**Calculated band gaps of crystals of space group Imm2 that contain phosphorus**

The following values of band gaps were obtained from LDA calculations in SIESTA for 7 crystals of space group Imm2 that contain phosphorus. Before these calculations, the structures were relaxed with r2SCAN. The mean atomic masses are obtained from the formulas, not from the calculations.

```
crystal     mean atomic mass (u)  band gap (eV)
In8Sb6AsP                    110            0.0
In2AsP                        84            0.0
Ta2Nb4AsP5                    80            0.0
GaIn4P5                       68            0.6
Ga5P4N                        49            0.2
Al4GaP5                       33            1.4
Al4GaP4N                      32            0.5
```

Crystals with a higher mean atomic mass tend to have a smaller band gap. An exception is found in GaIn4P5 and Ga5P4N: although the mean atomic mass of GaIn4P5 is higher (68 u against 49 u), its band gap is larger than that of Ga5P4N (0.6 eV against 0.2 eV). Separating the 4 crystals that contain gallium from the rest gives a mean band gap of 0.7 eV for the former and 0.0 eV for the latter. Calculations of this kind do not show whether all of these crystals can be made, and some of them exist only on paper.